Table of density of states at the Fermi level and mean nearest-neighbour distance: crystals that contain strontium

For 10 crystals that contain strontium, the following table gives the density of states at the Fermi level and mean nearest-neighbour distance. All values were calculated with PBEsol, using Quantum ESPRESSO 7.5.

```
crystal             DOS at the Fermi level (states/eV per atom)  mean nearest-neighbour distance (Å)
Sr2TiNbSe6 (P-3m1)                                         0.16                               2.7328
Sr2TiTaO6 (Fm-3m)                                          0.21                               2.1384
Sr2TiRuO6 (I4/m)                                           0.22                               2.0924
BaSrTa2O6 (P4/mmm)                                         0.24                               2.1827
BaSrNb2O6 (P4/mmm)                                         0.25                               2.1828
Sr2ZrRuO6 (I4/m)                                           0.26                               2.1090
SrAu5 (P6/mmm)                                             0.34                               2.8701
SrGa2 (P6/mmm)                                             0.42                               2.7883
SrSc2NbO6 (R32)                                            0.58                               2.0016
Sr2RuSnO6 (I4/m)                                           0.63                               2.1055
```

No crystal in the table exceeds Sr2RuSnO6 in density of states at the Fermi level, which reaches 0.63 states/eV per atom there, and none falls below Sr2TiNbSe6, at 0.16 states/eV per atom. There is no obvious connection here between density of states at the Fermi level and mean nearest-neighbour distance. Among the crystals listed, 3 contain titanium. Their density of states at the Fermi level averages 0.20 states/eV per atom, compared with 0.39 states/eV per atom for the others.